I used SevenNet with SevenNet-l3i5+D3(BJ) to calculate the substitution energy, distance to the site's neighbours and change in volume per atom for 9 arsenic-doped crystals. The table gives the values I obtained.

| crystal | crystal structure | defect | substitution energy (eV) | mean distance to neighbours (Å) | change in volume (%) |
|---|---|---|---|---|---|
| Sn4Se5S3 | Pm | As-doped, cell of 24 atoms | 1.23 | 2.72 | −2.11 |
| Se | P3_221 | As-doped, cell of 27 atoms | 0.02 | 2.53 | −1.93 |
| ZrHfSnSe6 | P3m1 | As-doped, cell of 36 atoms | 0.97 | 2.72 | −1.32 |
| W4Te3Se5 | P3m1 | As-doped, cell of 36 atoms | −0.09 | 2.56 | −0.93 |
| TiSnSe4 | P3m1 | As-doped, cell of 24 atoms | 1.33 | 2.57 | −0.46 |
| WMoSe2S2 | P-6m2 | As-doped, cell of 24 atoms | 0.86 | 2.52 | −0.37 |
| Ge | P6_3/mmc | As-doped, cell of 36 atoms | 0.15 | 2.53 | 0.20 |
| Ga3InSeS3 | P3m1 | As-doped, cell of 32 atoms | 1.43 | 2.41 | 0.29 |
| Mg4ZnO5 | C2/m | As-doped, cell of 30 atoms | 8.25 | 2.35 | 8.01 |

I split the table into the 3 crystals that contain tin and the rest. The first group has a mean distance to the site's neighbours of 2.67 Å, the second one of 2.48 Å. As far as I can see, the distance to the site's neighbours tends to be smaller where the change in volume per atom is larger, with some exceptions. An example that breaks the pattern is As-doped TiSnSe4 compared with As-doped Se. Its change in volume per atom (−0.46 %) is larger than that of As-doped Se (−1.93 %), and still its distance to the site's neighbours (2.57 Å) is larger than the 2.53 Å of As-doped Se.

Here the defects carry no charge, and their energies assume that atoms are exchanged with the pure elements.